### Crystals of three elements, refractive index and band gap from calculation

For 11 crystals of three elements, refractive index and band gap were computed at the PBEsol+D3(BJ) level using VASP and are summarized in the table. The calculations used structures relaxed at the r2SCAN level. Mean atomic masses are derived from the formulae and do not result from the calculations.

```
crystal                    mean atomic mass (u)  long-wavelength refractive index  band gap (eV)
SrBi2O6 (P-31m)                           66.84                             2.075           1.32
SrCa2As2 (P-3m1)                          63.52                             2.727           1.49
KBrO3 (R3m)                               33.40                             1.710           3.75
SrSiO3 (cubic perovskite)                 32.74                             1.994           2.87
AlCuO2 (P6_3/mmc)                         30.63                             2.383           1.96
MgZnO2 (Pmc2_1)                           30.42                             1.928           2.03
Al3InO6 (R-3)                             29.18                             1.866           3.77
Al3GaO6 (R-3)                             24.67                             1.832           4.86
Ca2SiO4 (I4/mmm)                          24.61                             1.948           4.24
MgAl2O4 (spinel)                          20.32                             1.754           5.29
SiCN2 (Pmn2_1)                            17.03                             2.363           1.52
```

In most cases the refractive index is lower where the band gap is larger. For AlCuO2 and SrBi2O6 the trend does not hold: AlCuO2 has the larger band gap (1.96 eV, 1.32 eV for SrBi2O6), and its refractive index of 2.383 is higher than the 2.075 of SrBi2O6.